Collected here are the density of states near the Fermi level and work function of 6 films with (11-20) faces. None of the values is taken from experiment, since each was obtained in an AM05 calculation with SIESTA. The structures used here were not relaxed in the present calculations but had previously been relaxed with PBEsol.

| crystal | crystal structure | film | DOS within 0.2 eV of the Fermi level (states/eV per atom) | work function (eV) |
|---|---|---|---|---|
| NiAs(11-20) | – | 7 Å, Ni at the surface | 0.6 | 4.787 |
| TaNbN(11-20) | P3m1 | 6.2 Å | 0.8 | 3.046 |
| Si3Ge2C(11-20) | P3m1 | 5.5 Å | 0.4 | 4.655 |
| ZnInNiBi(11-20) | P3m1 | 6.4 Å | 0.7 | 4.083 |
| ZrWC2(11-20) | P-6m2 | 4.6 Å | 0.8 | 3.117 |
| CrAgTe2(11-20) | P-3m1 | 8.3 Å | 0.3 | 4.721 |

A general tendency emerges from the data, in that a lower density of states near the Fermi level is usually found in crystals with a larger work function. One pair that departs from this trend is NiAs(11-20) and Si3Ge2C(11-20). Although the work function of NiAs(11-20) is larger (4.787 eV compared with 4.655 eV), its density of states near the Fermi level of 0.6 states/eV per atom is higher than the 0.4 states/eV per atom found for Si3Ge2C(11-20). The comparison of NiAs(11-20) with CrAgTe2(11-20) shows that a similar work function (4.787 eV and 4.721 eV) can go along with a distinctly different density of states near the Fermi level (0.6 states/eV per atom and 0.3 states/eV per atom).